**Calculated minimum optical phonon frequency and elastic constant C11 of crystals of space group P3m1**

For 16 crystals of space group P3m1, the minimum optical phonon frequency and elastic constant C11 were calculated with PET-OMAD-S, using UPET. The table collects the results. The column of mean atomic masses is derived from the formulas rather than computed.

```json
[
  {"crystal": "Cd8Te3Se4S", "min. optical phonon at Γ (cm⁻¹)": 15, "C11 (GPa)": 66, "mean atomic mass (u)": 101.9},
  {"crystal": "NbGaC2", "min. optical phonon at Γ (cm⁻¹)": 47, "C11 (GPa)": 243, "mean atomic mass (u)": 46.7},
  {"crystal": "InBiTe", "min. optical phonon at Γ (cm⁻¹)": 23, "C11 (GPa)": 47, "mean atomic mass (u)": 150.5},
  {"crystal": "TiNb2Mo3N6", "min. optical phonon at Γ (cm⁻¹)": 91, "C11 (GPa)": 506, "mean atomic mass (u)": 50.5},
  {"crystal": "AlIn5Sb4P2", "min. optical phonon at Γ (cm⁻¹)": 24, "C11 (GPa)": 75, "mean atomic mass (u)": 95.8},
  {"crystal": "Hf2TiNb3N6", "min. optical phonon at Γ (cm⁻¹)": 76, "C11 (GPa)": 461, "mean atomic mass (u)": 64.0},
  {"crystal": "In2AuP3", "min. optical phonon at Γ (cm⁻¹)": 37, "C11 (GPa)": 113, "mean atomic mass (u)": 86.6},
  {"crystal": "BeCd2TeSe2", "min. optical phonon at Γ (cm⁻¹)": 31, "C11 (GPa)": 79, "mean atomic mass (u)": 86.6},
  {"crystal": "Ga3BiSbP", "min. optical phonon at Γ (cm⁻¹)": 31, "C11 (GPa)": 86, "mean atomic mass (u)": 95.1},
  {"crystal": "NbVN2", "min. optical phonon at Γ (cm⁻¹)": 109, "C11 (GPa)": 250, "mean atomic mass (u)": 43.0},
  {"crystal": "CaAl2SiPb", "min. optical phonon at Γ (cm⁻¹)": 65, "C11 (GPa)": 78, "mean atomic mass (u)": 65.9},
  {"crystal": "TaNb3Si2C6", "min. optical phonon at Γ (cm⁻¹)": 44, "C11 (GPa)": 316, "mean atomic mass (u)": 49.0},
  {"crystal": "Be3Cd3Se5S", "min. optical phonon at Γ (cm⁻¹)": 23, "C11 (GPa)": 86, "mean atomic mass (u)": 65.9},
  {"crystal": "TaWPC", "min. optical phonon at Γ (cm⁻¹)": 77, "C11 (GPa)": 213, "mean atomic mass (u)": 101.9},
  {"crystal": "Zr2HfCN2", "min. optical phonon at Γ (cm⁻¹)": 124, "C11 (GPa)": 422, "mean atomic mass (u)": 66.8},
  {"crystal": "Ta2WMo2C5", "min. optical phonon at Γ (cm⁻¹)": 81, "C11 (GPa)": 529, "mean atomic mass (u)": 79.8}
]
```

There is a tendency for the minimum optical phonon frequency to be higher in crystals whose elastic constant C11 is higher. Hf2TiNb3N6 and NbVN2 go against the tendency. With 461 GPa against 250 GPa, the elastic constant C11 of Hf2TiNb3N6 is higher, while its minimum optical phonon frequency, 76 cm⁻¹, is lower than that of NbVN2, 109 cm⁻¹. The 4 crystals that contain nitrogen have a mean elastic constant C11 of 410 GPa, the others one of 161 GPa.